**Volume per atom and density of crystals that contain niobium from calculation**

I ran PET-OMAD-S calculations in UPET for 8 crystals that contain niobium, and the table gives the volume per atom and density that came out of them. The mean atomic mass is not a result of the calculations. It follows from the formula.

| crystal | structure | volume per atom (Å³) | mean atomic mass (u) | density (g/cm³) |
|---|---|---|---|---|
| NbAu2 | I4/mmm | 17.0 | 162 | 15.856 |
| NbIrGe | Pnma | 15.4 | 119 | 12.891 |
| Ta3Nb5N8 | P3m1 | 10.7 | 70 | 10.900 |
| TiTa2Nb2N5 | R3m | 10.3 | 67 | 10.757 |
| TaNb2MoAs4 | Pmm2 | 16.8 | 95 | 9.448 |
| Nb6AlGa | Pm-3 | 16.9 | 82 | 8.027 |
| NbN | P-62m | 11.3 | 53 | 7.854 |
| NbVC2 | R-3m | 9.9 | 42 | 7.038 |

Of all the crystals here, NbAu2 has the largest volume per atom (17.0 Å³), while NbVC2 has the smallest (9.9 Å³). As a tendency, the volume per atom and the mean atomic mass rise together in this table. Compare Nb6AlGa with NbIrGe. Although Nb6AlGa has the larger volume per atom, 16.9 Å³ against 15.4 Å³, its mean atomic mass of 82 u is lower than that of NbIrGe, 119 u. In volume per atom, NbAu2 and Nb6AlGa are nearly twins (17.0 Å³ and 16.9 Å³). In mean atomic mass they are not, with 162 u for NbAu2 and 82 u for Nb6AlGa.